### Product of resistivity and mean free path, electron–phonon coupling constant, phonon-limited resistivity at 300 K and c-axis Drude plasma energy computed for crystals that contain zirconium

This table lists the product of resistivity and mean free path, electron–phonon coupling constant, phonon-limited resistivity at 300 K and c-axis Drude plasma energy of 9 crystals that contain zirconium, calculated with r2SCAN in the unnamed code.

```
crystal         resistivity × mean free path (×10⁻¹⁶ Ω m²)  electron–phonon coupling λ  resistivity from phonons at 300 K (μΩ cm)  c-axis Drude plasma energy (eV)
ZrNbCN (P3m1)                                       26.286                       0.281                                       24.2                              4.1
ZrNbN (P3m1)                                        25.948                       0.262                                       30.1                              3.5
ZrMoN2 (P-6m2)                                      19.605                       0.549                                       73.8                              2.3
Zr2Si (I4/mcm)                                      19.431                       0.230                                       20.5                              4.7
ZrTiC (R3m)                                         14.051                       0.391                                       29.0                              2.9
LaZrN2 (R-3m)                                       13.592                       0.553                                       21.0                              5.3
ZrWN (P3m1)                                         13.099                       0.556                                       24.4                              5.5
ZrHfCN (R3m)                                        10.672                       0.475                                       12.1                              6.4
ZrNbCN (R3m)                                         9.362                       0.940                                       32.4                              5.0
```

- Values of the electron–phonon coupling constant lie between 0.230, for Zr2Si, and 0.940, for ZrNbCN (R3m).
- A larger electron–phonon coupling constant goes, for most of the crystals, with a smaller product of resistivity and mean free path.
- ZrNbCN (P3m1) and Zr2Si run against the tendency: with an electron–phonon coupling constant of 0.281 against 0.230, ZrNbCN (P3m1) has the larger electron–phonon coupling constant, whereas its product of resistivity and mean free path, 26.286 ×10⁻¹⁶ Ω m² against 19.431 ×10⁻¹⁶ Ω m², is larger.
- A further exception concerns ZrMoN2 and ZrTiC. ZrMoN2 has the larger electron–phonon coupling constant (0.549 against 0.391), yet its product of resistivity and mean free path is larger (19.605 ×10⁻¹⁶ Ω m² against 14.051 ×10⁻¹⁶ Ω m²).